# Calculated density of states near the Fermi level, density and mean nearest-neighbour distance of crystals that contain mercury

The values in the table below are the density of states near the Fermi level, density and mean nearest-neighbour distance of 16 crystals that contain mercury, calculated with PBEsol using VASP 6.6.1. The mean atomic mass follows from the formula of each crystal and is not one of the calculated results.

```
crystal                DOS within 0.2 eV of the Fermi level (states/eV per atom)  density (g/cm³)  mean atomic mass (u)  mean nearest-neighbour distance (Å)
Mg2ZnHgS4 (P4mm)                                                            0.09              5.1                    55                                 2.54
CdHgSn2S4 (P3m1)                                                            0.20              5.5                    85                                 2.67
CuHgPt2 (Heusler)                                                           0.25             17.6                   164                                 2.71
InHgS2 (P6_3/mmc)                                                           0.26              7.5                    95                                 2.71
Hg2SnTeSe2 (Imm2)                                                           0.30              8.8                   134                                 2.86
ZrHgSeO2 (P4/mmm)                                                           0.31              7.3                    81                                 2.34
Li4HgRh2Pb (R3m)                                                            0.35              8.6                    80                                 2.67
NaHg2 (cubic Laves)                                                         0.36              9.3                   141                                 3.16
MgHg (R-3m)                                                                 0.38              8.7                   112                                 2.95
TaHgS2 (R-3m)                                                               0.38              8.9                   111                                 2.67
HgO (rock salt)                                                             0.39             12.6                   108                                 2.42
HgSnSe2 (R-3m)                                                              0.39              8.1                   119                                 2.90
HgSe (rock salt)                                                            0.51             10.1                   140                                 2.84
MgHgBi (half-Heusler)                                                       0.60              8.6                   145                                 3.00
MnHg (CsCl type)                                                            0.92             12.3                   128                                 2.82
NaHgBr2 (R-3m)                                                              0.94              5.7                    96                                 2.99
```

The largest mean nearest-neighbour distance belongs to NaHg2 and the smallest mean nearest-neighbour distance belongs to ZrHgSeO2, with values of 3.16 Å and 2.34 Å. The mean atomic mass and the mean nearest-neighbour distance broadly go together here, so that a higher mean atomic mass usually comes with a larger mean nearest-neighbour distance. CuHgPt2 and NaHgBr2 go against the trend. With a mean atomic mass of 164 u, CuHgPt2 lies above NaHgBr2 at 96 u, while its mean nearest-neighbour distance is smaller, at 2.71 Å against 2.99 Å.